With PBEsol in VASP, the volume per atom, maximum atomic spin moment and Fermi velocity were calculated for 6 crystals that contain iron. The table collects the results.

```
crystal,structure,volume per atom (Å³),max. spin moment of an atom (μB),mean Fermi velocity (×10⁵ m/s)
LiFe3,Cu3Au type,10.60,1.92,3.2
FeAg,CsCl type,14.38,2.83,2.7
Fe2NiRu,P2/m,11.44,2.29,2.5
FeCoPt2,Heusler,13.33,2.99,2.5
Fe2NCl,C2,12.57,1.63,1.4
CdFeTeSe,R3m,26.77,3.22,1.4
```

Across the table, a larger volume per atom is mostly found in crystals whose maximum atomic spin moment is larger. Against this tendency, LiFe3 has a larger maximum atomic spin moment than Fe2NCl (1.92 μB against 1.63 μB) but a smaller volume per atom (10.60 Å³ against 12.57 Å³). Of all entries, CdFeTeSe has the largest volume per atom (26.77 Å³) and LiFe3 the smallest (10.60 Å³).